### Calculated densities of states near the Fermi level of crystals that contain tin

In this exercise we work with 15 crystals that contain tin, whose densities of states near the Fermi level were computed at the PBE level in PySCF 2.15.1. Before these calculations, all structures were relaxed with a different method, r2SCAN. Only the mean atomic mass was obtained without calculation, simply from the formula.

| crystal | structure | mean atomic mass (u) | DOS within 0.2 eV of the Fermi level (states/eV per atom) |
|---|---|---|---|
| Au4SnSb | R3 | 171.4 | 0.39 |
| In4Au3Sn2 | P3m1 | 143.1 | 0.35 |
| In4Au3Sn2 | P-3m1 | 143.1 | 0.36 |
| SiSn | NiAs type | 73.4 | 0.51 |
| Si3Sn | P3m1 | 50.7 | 0.08 |
| Si3Sn6Pb | Cm | 100.4 | 0.03 |
| Ge4SnPb | I-4m2 | 102.7 | 0.12 |
| Pt3Sn | Cu3Au type | 176.0 | 0.31 |
| SiSn2C5 | P3m1 | 40.7 | 0.23 |
| SiGe5Sn2 | P3m1 | 78.6 | 0.10 |
| SiSn | rock salt | 73.4 | 0.52 |
| GeSnPb4 | P3m1 | 170.0 | 0.22 |
| Ge5Sn3 | Pm | 89.9 | 0.11 |
| GeSnPb3 | Cm | 162.6 | 0.22 |
| SiSn2Pb5 | P3m1 | 162.7 | 0.28 |

Within this table, density of states near the Fermi level and mean atomic mass show no clear relation.